Calculated band gap, density, mean nearest-neighbour distance and lattice parameter b of crystals of space group P2/m that contain oxygen

All entries in the table below, the band gap, density, mean nearest-neighbour distance and lattice parameter b of 6 crystals of space group P2/m that contain oxygen, are results of calculations with rev-vdW-DF2 performed in VASP.

```
crystal	band gap (eV)	density (g/cm³)	mean nearest-neighbour distance (Å)	b (Å)
Si3GeO8	3.74	4.730	1.799	2.75
NbFeSe2O2	0.00	5.785	2.159	3.16
ZnCdH4O4	1.88	4.485	1.225	3.37
Bi4Te4SO	0.18	7.829	2.894	4.18
NiPtO4	0.31	8.087	1.926	2.99
LaScO3	2.78	5.484	2.192	3.73
```

- The lattice parameter b is largest for Bi4Te4SO (4.18 Å) and smallest for Si3GeO8 (2.75 Å).
- On the whole, the lattice parameter b is larger in crystals whose mean nearest-neighbour distance is larger, although not in every case.
- A counterexample is provided by NiPtO4 and ZnCdH4O4. With a mean nearest-neighbour distance of 1.926 Å, NiPtO4 lies above ZnCdH4O4 at 1.225 Å, but its lattice parameter b, at 2.99 Å, is smaller than the 3.37 Å found for ZnCdH4O4.